### Crystals that contain selenium: minimum direct gap and formation energy

Calculations with PBE in ABINIT provide the minimum direct gap and formation energy of 13 crystals that contain selenium, which are given in the table below. Of the quantities listed, only the mean atomic mass is obtained from the formula rather than from the calculations.

| crystal | structure | minimum direct gap (eV) | formation energy (eV/atom) | mean atomic mass (u) |
|---|---|---|---|---|
| CdPb3Se4 | R-3m | 0.527 | −0.5483 | 131 |
| Zn6TeSe2S3 | P3m1 | 0.178 | −0.6839 | 65 |
| MgCdSeS | R3m | 1.123 | −0.8912 | 62 |
| K2SeBr6 | Fm-3m | 1.972 | −0.9970 | 71 |
| Na2Se | P6_3/mmc | 1.036 | −0.9786 | 42 |
| Ge5Te3SeS | I4mm | 0.383 | −0.1053 | 86 |
| HgPb3Se4 | R-3m | 0.505 | −0.4333 | 142 |
| Ge6Te3Se2S | C2 | 0.259 | −0.1395 | 84 |
| Li2TaNbSe6 | R3 | 0.841 | −0.8328 | 76 |
| MgZnSeS | R3m | 0.965 | −0.8652 | 50 |
| Mg2Cd2TeSe3 | Cm | 1.018 | −0.8596 | 80 |
| Cd6Se5S | P3m1 | 0.569 | −0.6273 | 92 |
| Zn3Se2S | P3m1 | 1.244 | −0.7360 | 64 |

K2SeBr6 shows the largest minimum direct gap in the table (1.972 eV), while the smallest belongs to Zn6TeSe2S3 (0.178 eV). On the whole, the crystals with the higher formation energy are those with the smaller minimum direct gap. An exception is HgPb3Se4. Its formation energy of −0.4333 eV/atom exceeds the −0.6839 eV/atom of Zn6TeSe2S3, but its minimum direct gap, 0.505 eV, is larger than that of Zn6TeSe2S3, 0.178 eV. Although the formation energy is almost equal for K2SeBr6 (−0.9970 eV/atom) and Na2Se (−0.9786 eV/atom), the minimum direct gap differs markedly, at 1.972 eV against 1.036 eV.